## Comparing effective hole mass, volume per atom, effective electron mass and minimum direct gap in crystals of space group C2/m

The table below lists the effective hole mass, volume per atom, effective electron mass and minimum direct gap of 8 crystals of space group C2/m. All values were calculated with LDA in SIESTA 5.4.2.

\begin{tabular}{lrrrr}
\hline
crystal & hole mass (mₑ) & volume per atom (Å³) & electron mass (mₑ) & minimum direct gap (eV) \\
\hline
Ga2SeS & 0.254 & 22.4 & 0.13 & 1.040 \\
YSc2GaN4 & 0.434 & 11.4 & 0.30 & 1.034 \\
Sc4InN5 & 0.515 & 11.2 & 0.41 & 1.300 \\
ScAlN2 & 0.415 & 9.6 & 0.33 & 1.606 \\
YAl2GaN4 & 0.465 & 10.0 & 0.43 & 1.909 \\
Li2P3 & 0.690 & 18.1 & 0.30 & 0.708 \\
Sr2HfSnO6 & 2.117 & 13.1 & 0.48 & 4.073 \\
Si3CO8 & 1.400 & 7.4 & 0.86 & 3.101 \\
\hline
\end{tabular}

As a rule, crystals with a larger effective electron mass have a smaller volume per atom, though the rule does not hold in every case. One exception is given by Sr2HfSnO6 and ScAlN2, with values of effective electron mass of 0.48 mₑ and 0.33 mₑ and values of volume per atom of 13.1 Å³ and 9.6 Å³. Here the crystal with the larger effective electron mass, Sr2HfSnO6, has the larger volume per atom. Among these crystals, the volume per atom is largest for Ga2SeS, where it reaches 22.4 Å³. It is smallest for Si3CO8, at 7.4 Å³.

Calculations of this kind do not tell us whether all of these crystals can actually be made. Some of them exist only on paper.